I ran PBE calculations in VASP for 13 crystals that contain indium, and the table below gives the formation energy, volume per atom, density and density of states near the Fermi level that came out of them. Keep in mind that PBE tends to give slightly larger volumes than measured, so the densities are slightly too low.

\begin{tabular}{lrrrrr}
\hline
crystal & structure & formation energy (eV/atom) & volume per atom (Å³) & density (g/cm³) & DOS within 0.2 eV of the Fermi level (states/eV per atom) \\
\hline
In4P3Cl3 & Cm & -0.438 & 26.966 & 4.06 & 0.15 \\
In3BiAs3P & Amm2 & -0.061 & 30.992 & 5.42 & 0.22 \\
In2Cu3Sn2 & C2/m & 0.125 & 20.187 & 7.73 & 0.40 \\
In3Pt2Sn & R3m & -0.479 & 22.835 & 10.34 & 0.41 \\
LaInSb & I4\_1md & -0.604 & 31.590 & 6.58 & 0.44 \\
In2AuSn2 & C2/m & -0.033 & 25.677 & 8.59 & 0.44 \\
SrIn2Si2 & I4/mmm & -0.076 & 25.057 & 4.95 & 0.45 \\
InPt5Pb & P4/mmm & -0.192 & 18.602 & 16.55 & 0.46 \\
In4NiAg & I422 & -0.033 & 21.061 & 8.22 & 0.50 \\
In2NiSn & Heusler & 0.286 & 22.084 & 7.65 & 0.58 \\
ZrHfIn2Si2 & P-3m1 & 0.018 & 19.492 & 7.89 & 0.74 \\
Zr2InCo2 & P4/mbm & -0.363 & 17.096 & 8.06 & 0.92 \\
TiIn & WC type & -0.018 & 20.159 & 6.70 & 1.26 \\
\hline
\end{tabular}

No crystal in the table has a volume per atom above that of LaInSb, which is 31.590 Å³, or below that of Zr2InCo2, which is 17.096 Å³. The volume per atom and the density of states near the Fermi level broadly run against each other here, so that a larger volume per atom usually comes with a lower density of states near the Fermi level. An example that does not follow the pattern is SrIn2Si2, whose volume per atom of 25.057 Å³ exceeds the 20.187 Å³ of In2Cu3Sn2, while the density of states near the Fermi level of SrIn2Si2 (0.45 states/eV per atom) is higher than that of In2Cu3Sn2 (0.40 states/eV per atom). A similar volume per atom does not guarantee a similar density of states near the Fermi level: In2Cu3Sn2 and TiIn have volumes per atom of 20.187 Å³ and 20.159 Å³ but densities of states near the Fermi level of 0.40 states/eV per atom and 1.26 states/eV per atom.